### Minimum direct gap, ionisation energy and electron affinity of films that contain tin

Here we give the minimum direct gap, ionisation energy and electron affinity of 9 films that contain tin. The values come from LDA calculations in VASP. Before these calculations, all structures had been relaxed with PBE.

```
crystal           crystal structure              film  minimum direct gap (eV)  ionisation energy (eV)  electron affinity (eV)
ZnSnO3(0001)                    R-3             9.5 Å                      1.9                   7.279                   5.397
Rb2SnBr6(111)                 Fm-3m             6.4 Å                      1.6                   6.626                   5.037
MgSnO3(11-20)                   R-3            10.7 Å                      1.2                   7.079                   5.900
Sn2SeS(100)                  Pmn2_1             8.2 Å                      1.0                   5.309                   4.442
Ge2SnTe3(010)                    Cm             4.3 Å                      0.6                   4.860                   4.282
Mg2Sn2As3(11-20)                R3m             8.1 Å                      0.4                   4.705                   4.321
Ge5Sn(001)                     C2/m  10.7 Å, H-capped                      0.4                   4.694                   4.286
Sn2Sb2Se5(010)                   Cm             8.9 Å                      0.3                   4.945                   4.752
Ba2Sn(010)                     Pnma            11.4 Å                      0.2                   2.656                   2.474
```

The ionisation energy and the minimum direct gap tend to rise together. A higher ionisation energy usually comes with a larger minimum direct gap. Compare Sn2Sb2Se5(010) and Mg2Sn2As3(11-20): ionisation energy 4.945 eV and 4.705 eV, minimum direct gap 0.3 eV and 0.4 eV. Here the crystal with the higher ionisation energy has the smaller minimum direct gap, against the trend. The minimum direct gap ranges from 0.2 eV for Ba2Sn(010) to 1.9 eV for ZnSnO3(0001).